Calculations with GFN1-xTB, carried out in tblite 0.8.0, provide the density and shear modulus of the 9 crystals that contain gallium listed below.

| crystal | density (g/cm³) | shear modulus (GPa) |
|---|---|---|
| Al3Ga3P5N (Pmm2) | 3.1 | 37 |
| AlGaInP3 (Cm) | 3.7 | 34 |
| AlGaAsP (I2_12_12_1) | 3.8 | 34 |
| Ga3InAs4 (Pm-3m) | 6.8 | 27 |
| Al2Ga3As4P (R3m) | 4.3 | 31 |
| AlGaInP3 (Pc) | 3.6 | 33 |
| Ga8SbP7 (Cm) | 4.0 | 35 |
| Al3Ga2InAs4P2 (P1) | 4.3 | 24 |
| Al2Ga4As5P (C222) | 4.5 | 31 |

The data indicate that shear modulus and density tend to move in opposite directions. A higher shear modulus is mostly accompanied by a lower density. This does not hold for Ga8SbP7 and AlGaInP3 (Pc). The shear modulus is 35 GPa for Ga8SbP7 and 33 GPa for AlGaInP3 (Pc), whereas the density is 4.0 g/cm³ for Ga8SbP7 and 3.6 g/cm³ for AlGaInP3 (Pc), so that the density of Ga8SbP7 is higher.

The shear modulus ranges from 24 GPa for Al3Ga2InAs4P2 to 37 GPa for Al3Ga3P5N. A mean shear modulus of 29 GPa is obtained for the 5 crystals that contain arsenic, against 35 GPa for all others.